# Formation energy, maximum zone-centre phonon frequency without LO shift and mean nearest-neighbour distance across a set of crystals that contain sulfur

Using UPET with PET-MAD-S 1.6, the formation energy, maximum zone-centre phonon frequency without LO shift and mean nearest-neighbour distance were calculated for 9 crystals that contain sulfur. The table below shows what came out.

```
crystal             formation energy (eV/atom)  max. phonon at Γ, no LO shift (cm⁻¹)  mean nearest-neighbour distance (Å)
MgZn2BeS4 (R3m)                         -1.188                                   612                                2.260
Zn3As2S2Cl8 (C2/m)                      -0.838                                   399                                2.337
ScCuSeS (Pmm2)                          -1.260                                   349                                2.379
ZnCdSeS (R3m)                           -0.858                                   298                                2.415
Lu4Cu4Se7S (Imm2)                       -1.164                                   311                                2.451
Li2In2SeS3 (C2)                         -1.135                                   370                                2.462
Hg8Te3Se3S2 (Pm)                        -0.210                                   235                                2.665
CdHgS2 (P4/mmm)                         -0.420                                   268                                2.739
Cd7Se5S2 (Immm)                         -0.680                                   232                                2.774
```

Comparing any two crystals in the table, the one with the higher maximum zone-centre phonon frequency without LO shift will usually have the smaller mean nearest-neighbour distance. This is a general pattern rather than a rule without exceptions. We can see an exception when we compare Li2In2SeS3 with ZnCdSeS. Li2In2SeS3 has the higher maximum zone-centre phonon frequency without LO shift (370 cm⁻¹ against 298 cm⁻¹), and yet its mean nearest-neighbour distance of 2.462 Å is larger than the 2.415 Å of ZnCdSeS. On average, the maximum zone-centre phonon frequency without LO shift is 436 cm⁻¹ for the 3 crystals that contain zinc and 294 cm⁻¹ for all the others.